Density and lattice parameter a across a set of crystals with the antifluorite structure

For 8 crystals with the antifluorite structure, we calculated the density and lattice parameter a with MS2, running VASP 6.6.1. Here is what came out. We did not calculate the mean atomic mass. It is simply worked out from the formula.

| crystal | mean atomic mass (u) | density (g/cm³) | a (Å) |
|---|---|---|---|
| In2Bi | 146 | 7.3 | 7.35 |
| Ca2Ge | 51 | 2.8 | 7.16 |
| In2Sn | 116 | 6.5 | 7.10 |
| In2Au | 142 | 10.2 | 6.52 |
| Mg2Ge | 40 | 3.1 | 6.37 |
| Mg2Si | 26 | 2.0 | 6.31 |
| Ga2Pt | 112 | 10.8 | 5.90 |
| Al2Rh | 52 | 5.3 | 5.83 |

At the top end of the density column is Ga2Pt (10.8 g/cm³), and at the bottom end is Mg2Si (2.0 g/cm³). Where the density is higher, the mean atomic mass is usually higher too. The trend does not hold for Ga2Pt compared with In2Bi. With 10.8 g/cm³ against 7.3 g/cm³, Ga2Pt has the higher density, but its mean atomic mass of 112 u is lower than that of In2Bi, which is 146 u. Why is In2Bi less dense than Ga2Pt when its atoms are heavier? They are spread out more, at 33.06 Å³ per atom compared with 17.11 Å³. Density is mean atomic mass over volume per atom, so the larger volume settles it.